## Table of mean nearest-neighbour distance and net spin moment per atom for films with (001) faces that contain copper

Here the calculated mean nearest-neighbour distance and net spin moment per atom are shown for 7 films with (001) faces that contain copper. The values come from PBE calculations carried out in SIESTA.

| crystal | crystal structure | film | mean nearest-neighbour distance (Å) | net moment per atom (μB) |
|---|---|---|---|---|
| Co2Ni2Cu(001) | – | 12 Å, Co at the surface | 2.429 | 0.9 |
| Ni2Cu3(001) | C2/m | 4.0 Å | 2.439 | 0.2 |
| Fe5Ni7Cu2(001) | – | 9 Å, Cu at the surface | 2.449 | 1.3 |
| CoNi2CuIr(001) | – | 12 Å, Ir at the surface | 2.454 | 0.5 |
| CoNi2CuRu(001) | – | 12 Å, Ru at the surface | 2.454 | 0.6 |
| CoNi2CuPt(001) | – | 12 Å, Pt at the surface | 2.455 | 0.6 |
| CoCu2(001) | I4/mmm | 16.5 Å | 2.494 | 0.6 |

The two ends of the mean nearest-neighbour distance column are CoCu2(001), whose value of 2.494 Å is the largest, and Co2Ni2Cu(001), whose value of 2.429 Å is the smallest. There is no clear connection here between the net spin moment per atom and the mean nearest-neighbour distance.